We calculated the formation energy, volume per atom and density of 10 crystals of three elements using r2SCAN as implemented in VASP, and the results are collected in the following table. The mean atomic mass is not a calculated result but follows directly from the chemical formula.

\begin{tabular}{lrrrrr}
\hline
crystal & structure & formation energy (eV/atom) & mean atomic mass (u) & volume per atom (Å³) & density (g/cm³) \\
\hline
InCuO & P4\_222 & -0.508 & 64.8 & 17.73 & 6.07 \\
BaSrO4 & Pmmn & -2.128 & 48.2 & 15.28 & 5.23 \\
Al5Ga3Au4 & P-43m & -0.395 & 94.3 & 18.20 & 8.61 \\
Ga3InAs4 & Pm-3m & -0.030 & 78.0 & 20.06 & 6.45 \\
Zr2AlRu3 & P-3m1 & -0.778 & 85.4 & 15.99 & 8.87 \\
Pb3SeS2 & I4/mmm & -0.670 & 127.4 & 27.63 & 7.66 \\
CrMoSi2 & P2\_1 & -0.174 & 51.0 & 13.19 & 6.43 \\
Ga3PN2 & R3 & -0.392 & 44.7 & 14.09 & 5.27 \\
CrWO6 & P4cc & -1.822 & 41.5 & 12.60 & 5.47 \\
YScN2 & C2/m & -2.062 & 40.5 & 13.10 & 5.13 \\
\hline
\end{tabular}

Among the crystals in the table, Pb3SeS2 has the largest volume per atom (27.63 Å³), whereas CrWO6 has the smallest (12.60 Å³). A larger volume per atom is mostly found in crystals whose mean atomic mass is also higher. This trend does not hold for every pair, however. Of Al5Ga3Au4 and Ga3InAs4, Al5Ga3Au4 has the higher mean atomic mass (94.3 u against 78.0 u), yet its volume per atom (18.20 Å³) is smaller than that of Ga3InAs4 (20.06 Å³).